For 6 crystals of space group Cmmm, I ran LDA calculations in GPAW 26.7.0 and collected the shear modulus, formation energy, longitudinal speed of sound and Poisson's ratio in the table below.

| crystal | shear modulus (GPa) | formation energy (eV/atom) | longitudinal speed of sound (km/s) | Poisson's ratio |
|---|---|---|---|---|
| HfGeO4 | 121 | -2.86 | 7.117 | 0.29 |
| SrCaRu4P4 | 83 | -0.97 | 5.688 | 0.20 |
| ScZrCo4Si4 | 108 | -0.91 | 7.396 | 0.27 |
| SrCaFe4As4 | 60 | -0.66 | 5.099 | 0.24 |
| TiTaAl6 | 107 | -0.38 | 7.170 | 0.18 |
| Li5Mg3 | 12 | -0.06 | 5.892 | 0.29 |

There is a tendency for the shear modulus to be lower where the formation energy is higher. An exception to this is ScZrCo4Si4 compared with SrCaRu4P4. Its formation energy is higher (-0.91 eV/atom against -0.97 eV/atom), and still its shear modulus (108 GPa) is higher than that of SrCaRu4P4 (83 GPa). The formation energy ranges from -2.86 eV/atom for HfGeO4 up to -0.06 eV/atom for Li5Mg3.